A comparison of formation energy and mean nearest-neighbour distance in crystals of space group Cmm2

In the following table, 9 crystals of space group Cmm2 are compared by their formation energy and mean nearest-neighbour distance. These values come from calculations with r2SCAN in VASP 6.6.1. The mean atomic mass in the table is not a result of the calculations. It follows directly from the formula of each crystal.

```
crystal     formation energy (eV/atom)  mean nearest-neighbour distance (Å)  mean atomic mass (u)
HfSi3Ge2C2                        0.15                                 2.06                 54.00
Si4GeSn3                          0.14                                 2.49                 67.64
NbMo                             -0.07                                 2.74                 94.43
YNbV5Sn6                         -0.27                                 2.81                 88.37
TiVW2Se8                         -0.53                                 2.45                 91.52
TaCu3Se2S2                       -0.67                                 2.35                 74.21
NbCu3Se2S2                       -0.68                                 2.35                 63.20
CuSn2O3                          -1.09                                 2.03                 58.16
Hf2TiNbO8                        -3.46                                 2.02                 52.15
```

Crystals with a larger mean nearest-neighbour distance mostly have a higher mean atomic mass as well, although this is a tendency and not a strict rule. HfSi3Ge2C2 departs from this tendency: its mean nearest-neighbour distance is larger than that of CuSn2O3 (2.06 Å against 2.03 Å), yet its mean atomic mass is lower (54.00 u against 58.16 u). Among these crystals, the mean nearest-neighbour distance is largest for YNbV5Sn6 (2.81 Å) and smallest for Hf2TiNbO8 (2.02 Å).